## Mean nearest-neighbour distance, maximum zone-centre phonon frequency without LO shift and density of crystals of four elements

This table lists mean nearest-neighbour distance, maximum zone-centre phonon frequency without LO shift and density for 12 crystals of four elements, all calculated with MACE-MPA-0 in MACE.

| crystal | structure | mean nearest-neighbour distance (Å) | max. phonon at Γ, no LO shift (cm⁻¹) | density (g/cm³) |
|---|---|---|---|---|
| LiAgSiO3 | Pmm2 | 1.79 | 1068.24 | 3.980 |
| Y2MnCoO6 | P-6m2 | 2.00 | 731.66 | 4.991 |
| NaScNb2O6 | P4/mmm | 2.15 | 705.90 | 4.545 |
| Sc2PdSnO6 | P-6m2 | 2.06 | 645.51 | 5.348 |
| HfNbSn2O6 | P4/mmm | 2.22 | 626.84 | 7.157 |
| SrTa2PbO6 | P4/mmm | 2.19 | 556.61 | 9.247 |
| La2NiP2Se | P-6m2 | 2.56 | 425.22 | 4.264 |
| Zr2TiTaSi8 | P2 | 2.58 | 343.56 | 5.762 |
| CoPd5SiGe2 | Pm | 2.46 | 332.94 | 9.524 |
| CsNaCd8P6 | Pmmm | 2.81 | 255.79 | 4.894 |
| ZnCu2PbSe4 | I-42m | 2.48 | 195.96 | 6.004 |
| Zr2AuIrSn2 | R3m | 2.73 | 178.81 | 9.980 |

The range of maximum zone-centre phonon frequency without LO shift runs from 178.81 cm⁻¹ for Zr2AuIrSn2 up to 1068.24 cm⁻¹ for LiAgSiO3. Crystals with a larger mean nearest-neighbour distance mostly have a lower maximum zone-centre phonon frequency without LO shift.

It doesn't hold for La2NiP2Se compared with CoPd5SiGe2. Its mean nearest-neighbour distance is larger (2.56 Å against 2.46 Å), yet its maximum zone-centre phonon frequency without LO shift, at 425.22 cm⁻¹, is higher than that of CoPd5SiGe2, at 332.94 cm⁻¹. Take the 6 crystals that contain oxygen: mean maximum zone-centre phonon frequency without LO shift 722.46 cm⁻¹. The others: mean maximum zone-centre phonon frequency without LO shift 288.71 cm⁻¹.